## Crystals that contain gallium: band gaps

Below are the band gaps of 11 crystals that contain gallium, as calculated using PBE in Quantum ESPRESSO. All structures were first relaxed at the PBEsol level. Mean atomic masses are taken from the formulae rather than from the calculations.

| crystal | structure | band gap (eV) | mean atomic mass (u) |
|---|---|---|---|
| GaBP2 | P3m1 | 0.33 | 35.6 |
| GaAs | zinc blende | 0.37 | 72.3 |
| GaInO3 | R32 | 1.70 | 46.5 |
| ScGa5N6 | Cm | 2.17 | 39.8 |
| GaCuTeS | Aem2 | 0.00 | 73.2 |
| GaInSbAs | Pmm2 | 0.00 | 95.3 |
| GaInP2 | Pm | 0.90 | 61.6 |
| AlGa5N6 | P3m1 | 2.20 | 38.3 |
| GaAlAs2 | P-4m2 | 1.07 | 61.6 |
| SrGa4 | I4/mmm | 0.00 | 73.3 |
| AlGaSbP | Pmm2 | 0.30 | 62.4 |

There is a general tendency for the band gap to be smaller where the mean atomic mass is higher. This does not hold for every pair. GaInO3 has the higher mean atomic mass (46.5 u against 35.6 u for GaBP2), yet its band gap is larger: 1.70 eV against 0.33 eV.